This table holds calculated degree of spin polarisation near the Fermi level and formation energy for 8 crystals of space group P-6m2. The method is PBEsol, the program Quantum ESPRESSO.

```
crystal  degree of spin polarisation (%)  formation energy (eV/atom)
Ti2Te2O                             18.7                       -1.28
TaCrN2                              61.5                       -0.88
Fe3N                                37.0                       -0.10
Fe7Co                                4.1                        0.03
Co7Ir                               38.3                        0.06
CoCu3                               48.1                        0.09
Co2Pd                               69.5                        0.10
Ni2Pd                               80.4                        0.11
```

Ni2Pd has the highest degree of spin polarisation near the Fermi level, 80.4 %, and Fe7Co the lowest, 4.1 %. In most cases, the crystals with the higher degree of spin polarisation near the Fermi level also have the higher formation energy. TaCrN2 and Fe7Co run against this: TaCrN2 has the higher degree of spin polarisation near the Fermi level (61.5 % against 4.1 %), yet its formation energy is lower (-0.88 eV/atom against 0.03 eV/atom).